A computational survey of volume per atom, minimum optical phonon frequency and maximum zone-centre phonon frequency without LO shift in crystals of space group Pnma that contain oxygen

For 7 crystals of space group Pnma that contain oxygen, the table lists the volume per atom, minimum optical phonon frequency and maximum zone-centre phonon frequency without LO shift as computed with PBE. I ran all calculations in the unnamed plane-wave code.

```
crystal  volume per atom (Å³)  min. optical phonon at Γ (cm⁻¹)  max. phonon at Γ, no LO shift (cm⁻¹)
YCrO3                   11.15                            98.22                                 625.2
LuCrO3                  10.88                            67.69                                 624.1
SnSO5                   15.60                          −215.41                                1214.4
SnSeO5                  16.97                          −189.38                                 960.4
HfSO5                   16.26                           −37.83                                1219.1
LaCrO3                  12.04                            82.79                                 641.7
SnTeO5                  18.64                          −163.42                                 915.5
```

As a rule, though not without exceptions, the crystals with a larger volume per atom are also those whose maximum zone-centre phonon frequency without LO shift is higher. An exception: SnTeO5 has a larger volume per atom than SnSO5 (18.64 Å³ against 15.60 Å³), yet its maximum zone-centre phonon frequency without LO shift of 915.5 cm⁻¹ is lower than the 1214.4 cm⁻¹ of SnSO5. Down the group, the volume per atom grows at each step: SnSO5 15.60 Å³, SnSeO5 16.97 Å³, SnTeO5 18.64 Å³.

I note that volumes from PBE tend to be slightly larger than measured ones, so the densities are slightly underestimated. Where a phonon frequency in this table is negative, it represents an imaginary mode. I take this as evidence that the structure is not stable in this form.